## Band gaps for a set of crystals of the NiAs type

For 6 crystals of the NiAs type, the band gaps were calculated with G0W0@PBE using ABINIT. The results are given in the table. Prior to these calculations, the crystal structures were relaxed with PBE. Unlike the other columns, the mean atomic mass was derived from the formula.

```
crystal,band gap (eV),mean atomic mass (u)
LiCl,8.9,21.20
LiBr,7.0,43.42
AlN,6.1,20.49
LiI,5.9,66.92
KI,5.8,83.00
MgTe,1.5,75.95
```

A higher mean atomic mass is mostly accompanied by a smaller band gap in this table. An exception is LiCl: its mean atomic mass is higher than that of AlN (21.20 u against 20.49 u), yet its band gap is larger (8.9 eV against 6.1 eV). For LiCl 8.9 eV, LiBr 7.0 eV, LiI 5.9 eV, the band gap becomes smaller with each step down the group of the exchanged element. Of the crystals in the table, LiCl has the largest band gap (8.9 eV) and MgTe the smallest band gap (1.5 eV).